The table below gives the surface energy and density of states near the Fermi level for 14 films with (10-10) faces. All values were obtained from PBE calculations carried out in Quantum ESPRESSO.

| crystal | crystal structure | film | surface energy (J/m²) | DOS within 0.2 eV of the Fermi level (states/eV per atom) |
|---|---|---|---|---|
| Zr2HfN3(10-10) | P-3m1 | 5.6 Å | 2.454 | 0.5 |
| TaNb5N6(10-10) | P-62m | 13.3 Å | 2.856 | 0.4 |
| Ta2NbC3(10-10) | P-3m1 | 8.2 Å | 3.228 | 0.4 |
| TiVC2(10-10) | R-3m | 5.2 Å | 3.659 | 0.6 |
| HfN(10-10) | NiAs type | 8.2 Å | 2.030 | 0.4 |
| VN(10-10) | NiAs type | 9.5 Å | 2.031 | 0.6 |
| PtSb(10-10) | NiAs type | 11.0 Å | 0.573 | 0.5 |
| Zr3HfNb2C3N3(10-10) | P31m | 4.8 Å | 2.740 | 0.6 |
| Hf2NbN3(10-10) | P-3m1 | 11.0 Å | 2.315 | 0.4 |
| HfTi2C3(10-10) | P-3m1 | 10.9 Å | 3.956 | 0.5 |
| CoRh(10-10) | R-3m | 3.8 Å | 2.247 | 1.6 |
| ZrHf(10-10) | R-3m | 6.4 Å | 1.599 | 1.3 |
| Li5Bi(10-10) | R32 | 4.5 Å | 0.451 | 0.4 |
| Al5Mo(10-10) | P6_322 | 4.3 Å | 1.821 | 0.7 |

Within this set, the surface energy and the density of states near the Fermi level show no clear relation to each other. With a surface energy of 3.956 J/m², HfTi2C3(10-10) stands at the upper end of the range, while Li5Bi(10-10), at 0.451 J/m², marks the lower end.